### Calculated elastic constant C33 and elastic constant C13 of crystals of space group R3 that contain oxygen

For 7 crystals of space group R3 that contain oxygen, the elastic constant C33 and elastic constant C13 were calculated with PET-MAD-S 1.6+D3(BJ), using UPET 0.3.1, and the results are collected in the following table. Of the quantities listed, only the mean atomic mass is independent of the calculations, since it is fixed by the formula.

| crystal | mean atomic mass (u) | C33 (GPa) | C13 (GPa) |
|---|---|---|---|
| Na2ZrMoO6 | 33 | 187 | 80 |
| NaLiHfMoO6 | 40 | 194 | 58 |
| Li2TiMoO6 | 25 | 225 | 59 |
| Li2VBiO6 | 37 | 230 | 71 |
| Li2BiSbO6 | 44 | 239 | 87 |
| Al3Ga3WO12 | 35 | 332 | 174 |
| Ga3In3WO12 | 49 | 335 | 140 |

- The elastic constant C33 and the elastic constant C13 rise together in most cases, though not in every pair of crystals.
- Li2TiMoO6 departs from this trend. Its elastic constant C33 is higher than that of Na2ZrMoO6 (225 GPa against 187 GPa), yet its elastic constant C13 is lower (59 GPa against 80 GPa).
- The mean elastic constant C33 is 202 GPa among the 3 crystals that contain molybdenum and 284 GPa among those that do not.
- Ga3In3WO12 stands at the upper end of the range, with an elastic constant C33 of 335 GPa, and Na2ZrMoO6 at the lower end, with 187 GPa.